Crystals that contain nitrogen and their calculated volume per atom, elastic constant C33 and elastic constant C11

The volume per atom, elastic constant C33 and elastic constant C11 given below for 6 crystals that contain nitrogen come from calculations with PBEsol in SIESTA 5.4.2.

| crystal | structure | volume per atom (Å³) | C33 (GPa) | C11 (GPa) |
|---|---|---|---|---|
| BaNa2IN | P4/mmm | 25.9 | 77.3 | 54.25 |
| SrLiN | P4_2/mmc | 17.8 | 115.3 | 116.63 |
| MgSnN2 | P3m1 | 14.4 | 190.4 | 199.82 |
| CdCN2 | R-3m | 13.2 | 263.8 | 118.29 |
| Sc5InN6 | P4/mmm | 11.5 | 370.0 | 422.55 |
| Sc2InN3 | P-3m1 | 11.7 | 381.1 | 398.18 |

- Across the table, the volume per atom ranges from 11.5 Å³ for Sc5InN6 to 25.9 Å³ for BaNa2IN.
- The elastic constant C33 tends to run against the volume per atom, being lower for most crystals whose volume per atom is larger.
- Sc2InN3 and Sc5InN6 go against this tendency: with a volume per atom of 11.7 Å³, Sc2InN3 exceeds Sc5InN6 (11.5 Å³) in this respect, yet its elastic constant C33, 381.1 GPa, is higher than that of Sc5InN6, 370.0 GPa.